Table of band gaps for crystals that contain scandium

Calculations with LDA in GPAW 26.7.0 give the band gaps of 10 crystals that contain scandium. The table collects the results. Each structure had first been relaxed with a different method, PBE. The mean atomic mass depends only on the formula. It is therefore not an outcome of the calculations.

```
crystal               band gap (eV)  mean atomic mass (u)
LaScAl2O6 (P-3m1)             3.412                  33.4
YScN2 (P3m1)                  0.000                  40.5
ScGaSi2O7 (C2)                3.857                  25.7
ScVSi2 (Pmn2_1)               0.000                  38.0
ScVSiGe (Pm)                  0.000                  49.2
ScCuF4 (R-3m)                 0.559                  30.7
Li3ScMo2As2O14 (P-1)          2.814                  28.7
Sc2InN3 (P-3m1)               0.947                  41.1
YSc3In2N6 (Pmm2)              1.024                  44.8
ScAlO3 (R32)                  4.223                  24.0
```

An inverse trend is visible. Crystals with a higher mean atomic mass mostly show a smaller band gap. Compare YSc3In2N6 and ScVSi2. The mean atomic mass of YSc3In2N6 is higher, at 44.8 u against 38.0 u. Yet its band gap is larger: 1.024 eV against 0.000 eV. The 4 crystals that contain oxygen have a mean band gap of 3.577 eV. For the others, the mean is 0.422 eV.